## Results for crystals that contain phosphorus: formation energy, effective hole mass and band gap

Listed below are 8 crystals that contain phosphorus together with their formation energy, effective hole mass and band gap. These values were obtained from rev-vdW-DF2 calculations in VASP.

```json
[
  {"crystal": "ZnPTe3", "structure": "R-3", "formation energy (eV/atom)": -0.0241, "hole mass (mₑ)": 0.32, "band gap (eV)": 0.49},
  {"crystal": "GePbPBr", "structure": "Pmn2_1", "formation energy (eV/atom)": -0.4336, "hole mass (mₑ)": 0.39, "band gap (eV)": 0.49},
  {"crystal": "Ge2PBr", "structure": "Pmn2_1", "formation energy (eV/atom)": -0.2849, "hole mass (mₑ)": 0.42, "band gap (eV)": 1.08},
  {"crystal": "Sn2PF", "structure": "Pmn2_1", "formation energy (eV/atom)": -0.8420, "hole mass (mₑ)": 0.50, "band gap (eV)": 0.49},
  {"crystal": "AlB4P2N3", "structure": "Cm", "formation energy (eV/atom)": -0.5313, "hole mass (mₑ)": 0.51, "band gap (eV)": 0.66},
  {"crystal": "WSiP2O8", "structure": "Pm", "formation energy (eV/atom)": -1.8960, "hole mass (mₑ)": 1.21, "band gap (eV)": 1.01},
  {"crystal": "NaPO3", "structure": "R3m", "formation energy (eV/atom)": -2.0418, "hole mass (mₑ)": 2.22, "band gap (eV)": 2.73},
  {"crystal": "LiPO3", "structure": "R3m", "formation energy (eV/atom)": -2.0836, "hole mass (mₑ)": 2.36, "band gap (eV)": 3.08}
]
```

The formation energy tends to decrease as the effective hole mass increases. Crystals whose effective hole mass is larger mostly show a lower formation energy. This does not hold for Ge2PBr and GePbPBr. The effective hole mass is 0.42 mₑ for Ge2PBr and 0.39 mₑ for GePbPBr, whereas the formation energy is −0.2849 eV/atom for Ge2PBr and −0.4336 eV/atom for GePbPBr, so that the formation energy of Ge2PBr is higher.

Averaged over the 3 crystals that contain oxygen, the effective hole mass is 1.93 mₑ. For the others, the average is 0.43 mₑ. The largest effective hole mass in the table belongs to LiPO3 (2.36 mₑ). The smallest belongs to ZnPTe3 (0.32 mₑ).